The table below lists the distance to the site's neighbours and density of states near the Fermi level of 11 point defects in crystals that contain platinum, all calculated with HSE06 in the unnamed code.

```
crystal  crystal structure                      defect  mean distance to neighbours (Å)  DOS within 0.4 eV of the Fermi level (states/eV per atom)
CoPtO2                R-3m  Zn-doped, cell of 28 atoms                             2.01                                                      0.091
Pt2Ge                 P31m  Zn-doped, cell of 54 atoms                             2.59                                                      0.209
PtSi                  Pnma                    12.5% Cu                             2.61                                                      0.201
AlCuPt2             P4/mmm                      25% Si                             2.69                                                      0.176
Pt2Si                P-62m                    5.56% Ni                             2.72                                                      0.143
AlPt3           Cu3Au type  Ge-doped, cell of 32 atoms                             2.76                                                      0.468
AlPt2                 Pnma                    12.5% Pd                             2.79                                                      0.275
InPt7                Fm-3m  Hg-doped, cell of 32 atoms                             2.82                                                      0.797
AgPtBi2              P-3m1  Sb-doped, cell of 36 atoms                             2.85                                                      0.307
Ag3Pt           Cu3Au type  Ir-doped, cell of 32 atoms                             2.86                                                      0.288
Pt2Sn3            P6_3/mmc                    16.7% Al                             2.95                                                      0.242
```

Pt2Sn3 with 16.7% Al comes out with the largest distance to the site's neighbours in the table, 2.95 Å, while Zn-doped CoPtO2 has the smallest, 2.01 Å. Crystals with a higher density of states near the Fermi level mostly also have a larger distance to the site's neighbours. Ge-doped AlPt3 and Pt2Sn3 with 16.7% Al depart from this pattern. The density of states near the Fermi level is higher for Ge-doped AlPt3 (0.468 states/eV per atom) than for Pt2Sn3 with 16.7% Al (0.242 states/eV per atom), yet the distance to the site's neighbours of Ge-doped AlPt3, at 2.76 Å, is smaller than the 2.95 Å found for Pt2Sn3 with 16.7% Al. Likewise, for Zn-doped Pt2Ge and Pt2Si with 5.56% Ni the density of states near the Fermi level is higher for Zn-doped Pt2Ge (0.209 states/eV per atom against 0.143 states/eV per atom), but the distance to the site's neighbours does not go along with it: 2.59 Å for Zn-doped Pt2Ge is smaller than 2.72 Å for Pt2Si with 5.56% Ni.